Electron affinity, mean nearest-neighbour distance, ionisation energy and band gap of films with (0001) faces

This table holds electron affinity, mean nearest-neighbour distance, ionisation energy and band gap for 8 films with (0001) faces, all calculated in SIESTA at the WC level.

| crystal | crystal structure | film | electron affinity (eV) | mean nearest-neighbour distance (Å) | ionisation energy (eV) | band gap (eV) |
|---|---|---|---|---|---|---|
| Rh2O3(0001) | R-3c | 9.4 Å | 4.47 | 1.973 | 4.876 | 0.410 |
| Ga2Se3(0001) | R-3c | 8.8 Å | 5.47 | 2.580 | 5.967 | 0.493 |
| In2O3(0001) | R-3c | 7.3 Å | 5.53 | 2.087 | 7.243 | 1.715 |
| GeO2(0001) | P3_121 | 5.6 Å | 6.31 | 1.724 | 8.124 | 1.814 |
| Si3N4(0001) | P6_3/m | 5.9 Å | 3.98 | 1.676 | 6.169 | 2.187 |
| Y2O3(0001) | – | 10 Å, Y at the surface | 0.48 | 2.159 | 3.561 | 3.081 |
| Y3GaO6(0001) | – | 10 Å, Ga at the surface | 2.63 | 2.071 | 6.503 | 3.871 |
| Y3AlO6(0001) | – | 10 Å, Al at the surface | 2.28 | 2.050 | 6.410 | 4.129 |

At the top of the band gap range is Y3AlO6(0001) with 4.129 eV. At the bottom is Rh2O3(0001) with 0.410 eV. A larger electron affinity generally goes with a smaller band gap, though not in every case. GeO2(0001) and Rh2O3(0001) go against this tendency. GeO2(0001) has the larger electron affinity (6.31 eV against 4.47 eV), yet its band gap is larger: 1.814 eV against 0.410 eV.